### Extinction coefficient at 193 nm, median optical transition energy, reflectance at 589 nm and extinction coefficient at 589 nm for crystals that contain cadmium

This table holds 9 crystals that contain cadmium. Its columns give the extinction coefficient at 193 nm, median optical transition energy, reflectance at 589 nm and extinction coefficient at 589 nm. All values came from r2SCAN (shifted to the HSE06 gap) calculations in VASP.

| crystal | extinction coefficient at 193 nm | median optical transition energy (eV) | reflectance at 589 nm (%) | extinction coefficient at 589 nm |
|---|---|---|---|---|
| ZnGa2In2CdO8 (Pm) | 0.4 | 10.3 | 11 | 0.000 |
| CdSiAs2 (I-42d) | 2.6 | 4.2 | 35 | 0.172 |
| CdSnP2 (P-4m2) | 2.6 | 4.5 | 31 | 0.696 |
| CdCu2GeSe4 (I-42m) | 1.7 | 4.5 | 33 | 0.917 |
| CdCu2SiSe4 (I-42m) | 1.8 | 5.6 | 25 | 0.217 |
| ZnCdC2N4 (P-3m1) | 1.4 | 8.4 | 12 | 0.000 |
| CdCN2 (R-3m) | 1.2 | 8.5 | 12 | 0.000 |
| CdSiP2 (P-4m2) | 2.8 | 5.1 | 27 | 0.197 |
| CdS (rock salt) | 1.9 | 5.6 | 23 | 0.000 |

We saw a tendency in the table. Where the reflectance at 589 nm was higher, the extinction coefficient at 589 nm was mostly higher too. An exception appeared with CdSiAs2. Its reflectance at 589 nm of 35 % exceeded the 31 % of CdSnP2. Its extinction coefficient at 589 nm of 0.172 was nonetheless lower than that of CdSnP2, which was 0.696.